The table below summarises the distance to the site's neighbours and change in volume per atom of 11 point defects in crystals that contain nitrogen. All values were obtained from MACE-MPA-0 calculations performed in MACE 0.3.16.

```
crystal     crystal structure                                                             defect  mean distance to neighbours (Å)  change in volume (%)
GaInN2                   R-3m                                         Mg-doped, cell of 28 atoms                            2.295                 -2.07
ZrHfN2                   Pmma                                                            12.5% W                            2.268                 -1.02
YSc6N7                   R-3m                                                            4.76% O                            2.328                 -0.35
Sc3InN4                  Pmm2  Mg-doped, +2% biaxial strain in the (001) plane, cell of 32 atoms                            2.231                 -0.19
Sc4AlInN6                C2/m                                                            8.33% O                            2.291                 -0.09
YSc2InN4                 P4mm                                         Hf-doped, cell of 32 atoms                            2.263                 -0.07
Zr4Hf3C2N5               I4mm                                                              20% O                            2.338                  0.19
Ti2CN                    R-3m                                                            14.3% O                            2.202                  0.35
AlN                 rock salt                                                            6.25% C                            2.017                  1.64
Sr2N                     R-3m                                                            8.33% B                            2.776                  2.01
YIn3N4                  Pm-3m                                                              25% C                            2.415                  3.91
```

Comparison of the distance to the site's neighbours with the change in volume per atom reveals no consistent trend across these crystals. Values of the distance to the site's neighbours range from 2.017 Å for AlN with 6.25% C to 2.776 Å for Sr2N with 8.33% B.